The table below lists the density of states near the Fermi level, substitution energy and distance to the site's neighbours of 11 sulfur-doped crystals, all calculated with PBE+D3(BJ) in VASP.

```
crystal     crystal structure                     defect  DOS within 0.4 eV of the Fermi level (states/eV per atom)  substitution energy (eV)  mean distance to neighbours (Å)
HfSn3Se8                 P2/m  S-doped, cell of 24 atoms                                                       0.14                     -0.21                           2.6102
InAgI4                  P-3m1  S-doped, cell of 36 atoms                                                       0.73                      0.21                           2.5990
HfSnSe4                  P2/m  S-doped, cell of 24 atoms                                                       0.22                     -0.42                           2.5885
Hf3Te2Se4               P-3m1  S-doped, cell of 36 atoms                                                       0.18                     -1.33                           2.5103
TiPtSe4                 P-3m1  S-doped, cell of 24 atoms                                                       0.32                     -0.36                           2.4390
TaAsCl                  P-6m2  S-doped, cell of 24 atoms                                                       0.46                     -0.90                           2.4358
Ta2W2TeSe7               P3m1  S-doped, cell of 36 atoms                                                       0.37                     -0.45                           2.4282
PtSe2               CdI2 type  S-doped, cell of 27 atoms                                                       0.26                     -0.07                           2.4218
TaMoSe4                 P-6m2  S-doped, cell of 24 atoms                                                       0.36                     -0.39                           2.4185
TiMoSe4                 P-6m2  S-doped, cell of 24 atoms                                                       0.28                     -0.39                           2.4165
P                        Cmce  S-doped, cell of 24 atoms                                                       0.16                      0.67                           2.3471
```

The values give no clear sign that the density of states near the Fermi level depends on the substitution energy here. Among the entries, S-doped InAgI4 has the highest density of states near the Fermi level at 0.73 states/eV per atom, while S-doped HfSn3Se8 has the lowest, at 0.14 states/eV per atom. A mean density of states near the Fermi level of 0.18 states/eV per atom is found for the 3 crystals that contain hafnium, against 0.37 states/eV per atom for all other entries.